In this section I turn to 13 point defects in crystals that contain copper. Their maximum shift of a host atom and density of states near the Fermi level, as listed below, come from calculations with PBEsol that I carried out in VASP.

```
crystal       crystal structure                                                       defect  max. shift of a host atom (Å)  DOS within 0.4 eV of the Fermi level (states/eV per atom)
CaCuP                  P6_3/mmc                                 Ca vacancy, cell of 23 atoms                          0.074                                                       0.22
Al4CuRu                  P4/mmm                                 Cu vacancy, cell of 23 atoms                          0.062                                                       0.39
Al3CuPt                    P3m1                          Al-on-Cu antisite, cell of 30 atoms                          0.136                                                       0.25
SrLaCuO4                   I4mm                                 La vacancy, cell of 34 atoms                          0.297                                                       0.31
Ba2LaTaCu2O8             P4/mmm                          Ta-on-Cu antisite, cell of 28 atoms                          0.254                                                       0.12
Al4CuPt                  P4/mmm                          Pt-on-Cu antisite, cell of 24 atoms                          0.036                                                       0.36
MgCu                       P4mm           Mg-on-Cu antisite (13-fold site), cell of 24 atoms                          0.133                                                       0.31
Al8Cu2PtRu                 C222  Pt-on-Cu antisite (next to 8 Al and 2 Ru), cell of 36 atoms                          0.111                                                       0.41
In4CuAg                    I422                                 Ag vacancy, cell of 23 atoms                          0.124                                                       0.42
LaYCu2Sb4                  P4mm                                 La vacancy, cell of 31 atoms                          0.175                                                       0.36
AlCuTe2                    R-3m                             H interstitial, cell of 29 atoms                          0.399                                                       0.36
NiCuPt             half-Heusler                                 Ni vacancy, cell of 23 atoms                          0.163                                                       1.30
LiInCuAu                  F-43m                          Cu-on-Li antisite, cell of 32 atoms                          0.025                                                       0.27
```

I can see no clear relation between maximum shift of a host atom and density of states near the Fermi level in this table. The maximum shift of a host atom ranges from 0.025 Å for the Cu-on-Li antisite in LiInCuAu to 0.399 Å for the H interstitial in AlCuTe2.